### Films with (100) faces and their calculated work function and surface energy

Listed below are the work function and surface energy of 11 films with (100) faces. The numbers come from calculations with PBEsol as the method and Quantum ESPRESSO 7.5 as the code.

| crystal | crystal structure | film | work function (eV) | surface energy (J/m²) |
|---|---|---|---|---|
| Cu2GeTe3(100) | Imm2 | 8.5 Å | 4.90 | 0.4 |
| TiNbS4(100) | Cmmm | 12.5 Å | 5.36 | 0.5 |
| LaTe2(100) | Pma2 | 20.3 Å | 4.46 | 0.7 |
| TiNbO4(100) | Cmmm | 16.6 Å | 4.75 | 0.9 |
| Cu3Si(100) | I4/mmm | 3.6 Å | 4.43 | 1.6 |
| Nb4N3(100) | I4/mmm | 4.4 Å | 3.29 | 1.8 |
| PdSi(100) | Pnma | 11.1 Å | 4.88 | 1.8 |
| V2Al5(100) | P4/mbm | 13.4 Å | 4.24 | 2.1 |
| TiO(100) | C2/m | 16.7 Å | 3.27 | 2.3 |
| Fe2CoNi(100) | I-4m2 | 6.9 Å | 4.60 | 2.8 |
| ZrHfC2(100) | P4/nmm | 6.6 Å | 3.24 | 3.6 |

The surface energy and the work function move mostly in opposite directions: a higher surface energy usually goes with a smaller work function. The tendency does not hold for Fe2CoNi(100) compared with Nb4N3(100). With 2.8 J/m² its surface energy is higher than the 1.8 J/m² of Nb4N3(100), while its work function of 4.60 eV is larger than 3.29 eV.